Calculated density, mean nearest-neighbour distance and formation energy of crystals that contain cadmium

For 11 crystals that contain cadmium, density, mean nearest-neighbour distance and formation energy were computed at the PBE level using GPAW 26.7.0 and are summarized in the table.

\begin{tabular}{lrrr}
\hline
crystal & density (g/cm³) & mean nearest-neighbour distance (Å) & formation energy (eV/atom) \\
\hline
Ca4Cd4As3PCl4 (P-6m2) & 3.624 & 2.69 & -1.08 \\
ScAlCdTe4 (I-4) & 4.659 & 2.71 & -0.62 \\
Cd4SeS3 (P3m1) & 4.845 & 2.57 & -0.65 \\
MgCdCo4O8 (F-43m) & 5.773 & 1.95 & -1.26 \\
CdCu2O3 (P3m1) & 5.990 & 2.01 & -0.52 \\
BaCd2TeC (P3m1) & 6.296 & 2.63 & 0.04 \\
Cd3WPb3Sb2O14 (P321) & 6.444 & 2.00 & -1.32 \\
ScCd3Ag4 (Im-3m) & 8.594 & 2.94 & -0.07 \\
CdAg2 (cubic Laves) & 9.013 & 2.93 & 0.03 \\
CdAg (CsCl type) & 9.465 & 2.93 & -0.06 \\
CdAu (CsCl type) & 13.227 & 2.93 & -0.19 \\
\hline
\end{tabular}

The mean nearest-neighbour distance ranges from 1.95 Å for MgCdCo4O8 to 2.94 Å for ScCd3Ag4. A larger mean nearest-neighbour distance is mostly accompanied by a higher formation energy. For CdAu and BaCd2TeC the trend does not hold: CdAu has the larger mean nearest-neighbour distance (2.93 Å, 2.63 Å for BaCd2TeC), and its formation energy of −0.19 eV/atom is lower than the 0.04 eV/atom of BaCd2TeC. Despite similar mean nearest-neighbour distance (2.01 Å for CdCu2O3, 2.00 Å for Cd3WPb3Sb2O14), the formation energy differs markedly: −0.52 eV/atom against −1.32 eV/atom. Measured volumes are usually slightly smaller than those from PBE, which makes the computed densities slightly too low.